# Minimum direct gap, electron affinity, mean nearest-neighbour distance and ionisation energy, calculated for films with (100) faces

This brief covers 10 films with (100) faces. Their minimum direct gap, electron affinity, mean nearest-neighbour distance and ionisation energy were calculated with r2SCAN, run in the unnamed code.

| crystal | crystal structure | film | minimum direct gap (eV) | electron affinity (eV) | mean nearest-neighbour distance (Å) | ionisation energy (eV) |
|---|---|---|---|---|---|---|
| HfO2(100) | P4_2/nmc | 3.5 Å | 4.524 | 1.96 | 1.982 | 6.4 |
| KAuS(100) | Cmcm | 9.4 Å | 2.395 | 2.02 | 2.605 | 4.4 |
| Sc3GaN4(100) | I4/mmm | 4.5 Å | 1.673 | 2.17 | 2.102 | 3.8 |
| LaZnPO(100) | P4/nmm | 8.0 Å | 1.626 | 2.43 | 2.327 | 4.0 |
| LiLaTiO4(100) | P4/nmm | 5.6 Å | 2.438 | 2.48 | 1.996 | 4.8 |
| Sc2O3(100) | C2/m | 16.9 Å | 4.302 | 2.54 | 2.038 | 6.8 |
| CdSn2O3(100) | C2/m | 13.7 Å | 1.466 | 2.78 | 2.131 | 4.2 |
| Cd3SeS2(100) | Imm2 | 4.2 Å | 2.420 | 3.72 | 2.483 | 6.1 |
| In2CuAsSe2(100) | I-4m2 | 8.4 Å | 0.343 | 4.43 | 2.503 | 4.8 |
| SnSiO4(100) | P-42_1m | 9.1 Å | 2.750 | 4.97 | 1.747 | 7.7 |

Of all the entries, KAuS(100) has the largest mean nearest-neighbour distance, at 2.605 Å. The smallest mean nearest-neighbour distance, 1.747 Å, is found for SnSiO4(100). Where the minimum direct gap is larger, the mean nearest-neighbour distance is mostly smaller.

Compare KAuS(100) with CdSn2O3(100): the minimum direct gap is 2.395 eV against 1.466 eV, so larger for KAuS(100), while the mean nearest-neighbour distance of KAuS(100) is larger, 2.605 Å against 2.131 Å. A similar minimum direct gap does not mean a similar mean nearest-neighbour distance. For KAuS(100) and LiLaTiO4(100) the minimum direct gap is 2.395 eV and 2.438 eV, but the mean nearest-neighbour distance is 2.605 Å and 1.996 Å.